The table below lists the Poisson's ratio, transverse speed of sound and bulk modulus of 8 crystals of space group Cmmm, all calculated with PBEsol in GPAW.

| crystal | Poisson's ratio | transverse speed of sound (km/s) | bulk modulus (GPa) |
|---|---|---|---|
| Pb4TeSe3 | 0.26 | 1.86 | 51.41 |
| SnPb3Se4 | 0.27 | 1.95 | 54.47 |
| HfSiO4 | 0.28 | 4.29 | 257.44 |
| HfGeO4 | 0.29 | 3.82 | 232.62 |
| HfSnO4 | 0.30 | 3.45 | 209.28 |
| NbWMo2 | 0.31 | 3.10 | 263.95 |
| MgCoF4 | 0.34 | 3.24 | 112.68 |
| Y2PF3 | 0.34 | 2.79 | 66.78 |

The bulk modulus ranges from 51.41 GPa for Pb4TeSe3 up to 263.95 GPa for NbWMo2. As a rule, crystals with a higher bulk modulus also have a higher transverse speed of sound, though there are exceptions. Compared with HfGeO4, NbWMo2 has the higher bulk modulus (263.95 GPa against 232.62 GPa), yet its transverse speed of sound of 3.10 km/s is lower than the 3.82 km/s of HfGeO4. For HfSiO4 257.44 GPa, HfGeO4 232.62 GPa, HfSnO4 209.28 GPa, where a single element moves down its group, the bulk modulus falls steadily from one crystal to the next. The 3 crystals that contain oxygen have a mean bulk modulus of 233.11 GPa, while the rest have a mean of 109.86 GPa.